I ran HSE06@PBE calculations in GPAW 26.7.0 for 13 films with (110) faces, and the table collects the resulting minimum direct gap and electron affinity. I used crystal structures that had already been relaxed with r2SCAN.

| crystal | crystal structure | film | minimum direct gap (eV) | electron affinity (eV) |
|---|---|---|---|---|
| BAs(110) | zinc blende | 6.8 Å | 2.42 | 4.4 |
| MgSnAs2(110) | I-42d | 10.8 Å | 1.58 | 4.1 |
| CdS(110) | zinc blende | 8.2 Å | 2.54 | 4.1 |
| ZrSeS(110) | Imma | 5.3 Å | 2.35 | 4.1 |
| ZnSe(110) | zinc blende | 11.9 Å | 2.68 | 3.7 |
| AlGa2As3(110) | Cmc2_1 | 11.8 Å | 2.09 | 3.5 |
| Pb2SeS(110) | P4/mmm | 9.0 Å | 1.25 | 3.5 |
| SiC(110) | zinc blende | 15.4 Å, H-capped | 2.64 | 3.0 |
| ZnS(110) | zinc blende | 3.8 Å | 4.00 | 2.9 |
| BaWO4(110) | I4_1/amd | 5.7 Å | 6.20 | 2.0 |
| Li4HN(110) | I4_1/a | 6.8 Å | 2.87 | 1.4 |
| Rb2SiF6(110) | Fm-3m | 6.1 Å | 8.64 | 1.2 |
| SrF2(110) | fluorite | 16.3 Å | 7.45 | 0.8 |

The minimum direct gap and the electron affinity largely move against each other: the larger the one, the smaller the other, as a rule. The tendency does not hold for BAs(110) compared with Pb2SeS(110). Although the minimum direct gap of BAs(110) is larger (2.42 eV against 1.25 eV), its electron affinity, 4.4 eV, is larger than the 3.5 eV of Pb2SeS(110). The 3 crystals that contain arsenic have a mean minimum direct gap of 2.03 eV, the others one of 4.06 eV.